# Table of shear modulus and bulk modulus for crystals that contain indium

This entry collects shear modulus and bulk modulus for 9 crystals that contain indium. The values come from LDA calculations carried out in VASP.

```
crystal,shear modulus (GPa),bulk modulus (GPa)
Sc2AlInN4 (Pmmm),153.01,223.11
YSc2InN4 (Pmm2),130.62,202.21
TiInN2 (P4/mmm),112.50,233.18
YScGaInN4 (P2/m),82.53,200.39
AlGaIn2N4 (Pm),80.81,170.75
ScInO3 (R-3),75.64,190.80
AlInO3 (C2/m),49.08,180.49
YIn3 (Cu3Au type),32.71,69.01
GaInAg2Te4 (I-4),17.61,52.02
```

In terms of shear modulus, Sc2AlInN4 comes top with 153.01 GPa and GaInAg2Te4 bottom with 17.61 GPa. There is a broad tendency for the shear modulus and the bulk modulus to rise together, with some exceptions.

Sc2AlInN4 and TiInN2 run against this trend. The shear modulus of Sc2AlInN4 is higher (153.01 GPa versus 112.50 GPa), while its bulk modulus is lower (223.11 GPa versus 233.18 GPa). Splitting the table, the 5 crystals that contain nitrogen give a mean shear modulus of 111.89 GPa, while the others give 43.76 GPa.